**Calculated electron affinity, minimum direct gap and ionisation energy for films with (11-20) faces**

All values in this table were calculated with HSE03, using VASP 6.6.1. It covers the electron affinity, minimum direct gap and ionisation energy of 11 films with (11-20) faces. Before these calculations, all structures were relaxed with PBE.

```
crystal,crystal structure,film,electron affinity (eV),minimum direct gap (eV),ionisation energy (eV)
Cd2TeS(11-20),–,"8 Å, Te at the surface",3.64,2.5,6.13
Al5As4P(11-20),R3m,6.0 Å,4.97,0.8,5.74
In2AsP(11-20),P3m1,8.6 Å,3.83,1.7,5.53
AlN(11-20),wurtzite,6.3 Å,2.77,3.7,6.51
SnPbSe2(11-20),R-3m,8.7 Å,3.58,1.3,4.82
Si3Sn(11-20),P3m1,"4.1 Å, H-capped",2.62,3.6,5.84
Na2BrCl(11-20),R-3m,10.4 Å,2.00,4.8,6.76
AlInSbAs(11-20),R3m,8.8 Å,3.83,1.4,5.23
CdHgSeS(11-20),–,"9 Å, S at the surface",4.44,1.7,6.18
MgSnN2(11-20),P3m1,5.2 Å,4.78,0.9,5.66
BeSe(11-20),wurtzite,11.0 Å,2.71,3.8,6.52
```

The minimum direct gap was largest for Na2BrCl(11-20) (4.8 eV) and smallest for Al5As4P(11-20) (0.8 eV). A larger minimum direct gap mostly went together with a smaller electron affinity.

Against the tendency, In2AsP(11-20) shows a larger minimum direct gap than SnPbSe2(11-20) (1.7 eV vs. 1.3 eV), while its electron affinity is larger (3.83 eV vs. 3.58 eV). The mean minimum direct gap was 1.3 eV among the 3 crystals that contain arsenic and 2.8 eV among the rest.